The table below lists the mean nearest-neighbour distance and density of 10 crystals that contain antimony, all calculated with MACE-MPA-0+D3(BJ) in MACE. Whether all of these crystals can be made is not something these calculations reveal, and some exist only on paper.

| crystal | mean nearest-neighbour distance (Å) | density (g/cm³) |
|---|---|---|
| Sb2Te2Se (R-3m) | 2.9852 | 6.4 |
| Bi3Sb3Te6SeS2 (Cm) | 2.9795 | 6.9 |
| BiSb3Te4Se2 (R3m) | 2.9723 | 6.8 |
| AlGaIn2Sb4 (Fmm2) | 2.6933 | 5.3 |
| Al2GaInSb4 (Pmm2) | 2.6740 | 5.0 |
| Al4GaSb5 (R3m) | 2.6559 | 4.5 |
| Al2GaSb3 (P3m1) | 2.6545 | 4.7 |
| Sb8TeSe5S6 (Pm) | 2.6229 | 5.4 |
| Al2Ga4Sb3P3 (Pmm2) | 2.4464 | 4.6 |
| Al3In3SbAs2P3 (Cm) | 2.4461 | 4.4 |

As a rule, though not without exceptions, the crystals whose mean nearest-neighbour distance is larger are also those whose density is higher. Contrary to this tendency, Al2GaInSb4 has a larger mean nearest-neighbour distance than Sb8TeSe5S6 (2.6740 Å against 2.6229 Å), while its density is lower (5.0 g/cm³ against 5.4 g/cm³). A mean density of 6.4 g/cm³ is found for the 4 crystals that contain selenium, against 4.8 g/cm³ for all the others.